# Point defects in crystals that contain oxygen compared by distance to the site's neighbours and maximum atomic spin moment

For 8 point defects in crystals that contain oxygen, the table gives the distance to the site's neighbours and maximum atomic spin moment as calculated with r2SCANh in the unnamed plane-wave code.

```
crystal    crystal structure                      defect  mean distance to neighbours (Å)  max. spin moment of an atom (μB)
Ca2SnO4                 Pbam  As-doped, cell of 28 atoms                            2.649                             0.495
SrTiO3                I4/mcm  Ba-doped, cell of 40 atoms                            2.329                             0.338
CrIn2TeO8               Cmmm  Br-doped, cell of 24 atoms                            2.322                             2.434
HfO2                P4_2/nmc  Re-doped, cell of 48 atoms                            1.989                             0.595
ScTaO4                  P2/c                      25% Ir                            1.966                             0.963
LiLa2FeO6                R-3  Ir-doped, cell of 40 atoms                            1.943                             2.616
Si2N2O                Cmc2_1   W-doped, cell of 60 atoms                            1.941                             0.893
SiO2                   I-42d                    6.25% Fe                            1.764                             3.195
```

The data show a broad trend in which the distance to the site's neighbours is smaller where the maximum atomic spin moment is larger. The tendency does not hold for Br-doped CrIn2TeO8 and W-doped Si2N2O. With a maximum atomic spin moment of 2.434 μB, Br-doped CrIn2TeO8 exceeds W-doped Si2N2O (0.893 μB) in this respect, but its distance to the site's neighbours of 2.322 Å is larger than that of W-doped Si2N2O, which is 1.941 Å. The maximum atomic spin moment ranges from 0.338 μB for Ba-doped SrTiO3 to 3.195 μB for SiO2 with 6.25% Fe.